This table shows the elastic constant C13 and formation energy of 11 crystals of space group P3m1 that contain phosphorus. None of the values is measured: all were calculated in UPET 0.3.1 with PET-OMat-S.

\begin{tabular}{lrr}
\hline
crystal & C13 (GPa) & formation energy (eV/atom) \\
\hline
Al3BiSbP & 27 & -0.129 \\
Ga5SbP6 & 32 & -0.249 \\
AlPbP & 34 & -0.225 \\
In3P2N & 42 & -0.002 \\
In3BSbP3 & 43 & 0.212 \\
Ga3P2N & 44 & -0.242 \\
Al4In2As5P & 56 & -0.140 \\
Al3P2N & 60 & -0.607 \\
AlB2PN2 & 64 & -0.632 \\
B3P2N & 68 & -0.274 \\
Al8P3N5 & 89 & -0.868 \\
\hline
\end{tabular}

- The elastic constant C13 ranges from 27 GPa for Al3BiSbP to 89 GPa for Al8P3N5.
- There is a tendency in the table for the formation energy to be lower where the elastic constant C13 is higher.
- An exception is In3BSbP3. Its elastic constant C13 (43 GPa) is higher than that of Ga5SbP6 (32 GPa), while its formation energy (0.212 eV/atom) is higher than that of Ga5SbP6 (-0.249 eV/atom).
- The mean elastic constant C13 is 34 GPa for the 3 crystals that contain antimony, and 57 GPa for those that do not.